# Results for point defects in crystals that contain selenium: maximum shift of a host atom and gap between filled and empty levels

The table lists 10 point defects in crystals that contain selenium with their maximum shift of a host atom and gap between filled and empty levels. All values were calculated with r2SCAN in the unnamed code.

```json
[
  {"crystal": "BaSc2Se4O12", "crystal structure": "P-1", "defect": "Se interstitial, cell of 39 atoms", "max. shift of a host atom (Å)": 1.150, "gap between filled and empty levels (eV)": 2.65},
  {"crystal": "Zn5CdTeSe5", "crystal structure": "Cm", "defect": "Se interstitial, cell of 37 atoms", "max. shift of a host atom (Å)": 1.049, "gap between filled and empty levels (eV)": 1.41},
  {"crystal": "InAgGeSe4", "crystal structure": "I-4", "defect": "In vacancy, cell of 34 atoms", "max. shift of a host atom (Å)": 1.084, "gap between filled and empty levels (eV)": 0.50},
  {"crystal": "PbSe", "crystal structure": "rock salt", "defect": "Se interstitial, cell of 33 atoms", "max. shift of a host atom (Å)": 0.577, "gap between filled and empty levels (eV)": 0.41},
  {"crystal": "Zn3Hg2Se5", "crystal structure": "Imm2", "defect": "Se interstitial, cell of 31 atoms", "max. shift of a host atom (Å)": 1.244, "gap between filled and empty levels (eV)": 0.39},
  {"crystal": "Ge3SnTe2Se2", "crystal structure": "Pm", "defect": "Ge vacancy (site 1 of 3), cell of 31 atoms", "max. shift of a host atom (Å)": 0.243, "gap between filled and empty levels (eV)": 0.00},
  {"crystal": "Cd6SeS5", "crystal structure": "P3m1", "defect": "Cd vacancy (site 4 of 6), cell of 35 atoms", "max. shift of a host atom (Å)": 0.128, "gap between filled and empty levels (eV)": 0.00},
  {"crystal": "ScAsSe", "crystal structure": "I4/mmm", "defect": "As vacancy, cell of 29 atoms", "max. shift of a host atom (Å)": 0.170, "gap between filled and empty levels (eV)": 0.00},
  {"crystal": "Bi3SbTe5Se", "crystal structure": "–", "defect": "Se-on-Bi antisite (site 1 of 3), sheet, cell of 20 atoms", "max. shift of a host atom (Å)": 0.719, "gap between filled and empty levels (eV)": 0.00},
  {"crystal": "Zn2CdSe3", "crystal structure": "P6_3mc", "defect": "Cd vacancy, cell of 47 atoms", "max. shift of a host atom (Å)": 0.250, "gap between filled and empty levels (eV)": 0.00}
]
```

In general, a larger maximum shift of a host atom goes with a larger gap between filled and empty levels. Compare the Se interstitial in Zn3Hg2Se5 with the Se interstitial in Zn5CdTeSe5. The maximum shift of a host atom is 1.244 Å for the Se interstitial in Zn3Hg2Se5 and 1.049 Å for the Se interstitial in Zn5CdTeSe5. The gap between filled and empty levels is 0.39 eV for the Se interstitial in Zn3Hg2Se5 and 1.41 eV for the Se interstitial in Zn5CdTeSe5, so it is smaller for the crystal with the larger maximum shift of a host atom.